# Density of states near the Fermi level and outward shift of the neighbours of point defects in crystals that contain tellurium

This table gathers 15 point defects in crystals that contain tellurium and gives the density of states near the Fermi level and outward shift of the neighbours of each, as PBE+D3(BJ) predicts them in VASP.

| crystal | crystal structure | defect | DOS within 0.4 eV of the Fermi level (states/eV per atom) | mean outward shift of neighbours (Å) |
|---|---|---|---|---|
| TaWTeSe3 | P3m1 | W vacancy, cell of 23 atoms | 0.8 | 0.017 |
| V2Te3Se | P3m1 | Se-on-Te antisite (site 2 of 3), cell of 24 atoms | 0.6 | -0.060 |
| NiTe2 | CdI2 type | Ni vacancy, cell of 26 atoms | 0.5 | 0.103 |
| NbTeSe | Cm | Te vacancy (site 1 of 3), cell of 26 atoms | 0.5 | 0.085 |
| Ta2W2Te3Se5 | P3m1 | Te-on-W antisite (next to 6 Se), cell of 36 atoms | 0.4 | 0.216 |
| TaWTeS3 | P3m1 | Te vacancy, cell of 23 atoms | 0.4 | -0.088 |
| WMo3Te5Se3 | Pm | Te vacancy (site 3 of 5), cell of 23 atoms | 0.4 | -0.025 |
| PdPtTe2S2 | Pm | S vacancy (next to 2 Pd and 1 Pt), cell of 23 atoms | 0.4 | 0.047 |
| CdGe2SnTe2 | R3m | Ge vacancy (next to 1 Cd and 3 Ge), cell of 23 atoms | 0.4 | -0.466 |
| HfTeSe | P3m1 | Se vacancy (site 3 of 3), cell of 35 atoms | 0.3 | 0.039 |
| Pt3TeSe5 | Cm | Te-on-Pt antisite (next to 5 Se and 1 Te), cell of 27 atoms | 0.3 | 0.232 |
| P4Te3 | R-3m | Te-on-P antisite (3-fold site), cell of 28 atoms | 0.3 | 0.265 |
| BiSb3Te6 | Cm | Bi-on-Te antisite (next to 2 Sb), cell of 30 atoms | 0.2 | -0.022 |
| ScSbTeSe2 | R3m | Te-on-Se antisite (next to 6 Sb), cell of 30 atoms | 0.2 | 0.086 |
| Sn2TeS3 | P3m1 | Sn vacancy (next to 3 S and 3 Te), cell of 23 atoms | 0.2 | 0.022 |

No crystal here has an outward shift of the neighbours above that of the Te-on-P antisite in P4Te3, 0.265 Å, and none falls below that of the Ge vacancy in CdGe2SnTe2, -0.466 Å. We find no obvious pattern linking the density of states near the Fermi level to the outward shift of the neighbours across the table.